This table lists 6 crystals of two elements. For each one it gives the static permittivity, refractive index, minimum direct gap and effective hole mass. All values were calculated with PBEsol in the unnamed plane-wave code.

| crystal | static relative permittivity | long-wavelength refractive index | minimum direct gap (eV) | hole mass (mₑ) |
|---|---|---|---|---|
| Lu2O3 (R-3c) | 15 | 2.1 | 4.0 | 1.386 |
| AlAs (zinc blende) | 12 | 3.1 | 1.9 | 0.233 |
| SiO2 (rutile) | 11 | 1.9 | 5.4 | 1.227 |
| CsCl (CsCl type) | 8 | 1.7 | 5.2 | 1.247 |
| RbH (rock salt) | 8 | 1.7 | 2.7 | 0.825 |
| Li2Te (antifluorite) | 8 | 2.3 | 3.1 | 0.450 |

For the minimum direct gap, the two ends are SiO2 at 5.4 eV and AlAs at 1.9 eV. Put the effective hole mass next to the minimum direct gap. Mostly, when one goes up, so does the other. The trend isn't perfect. Compare Lu2O3 with SiO2. Effective hole mass: 1.386 mₑ and 1.227 mₑ. Minimum direct gap: 4.0 eV and 5.4 eV. So Lu2O3 has the larger effective hole mass, but its minimum direct gap is smaller.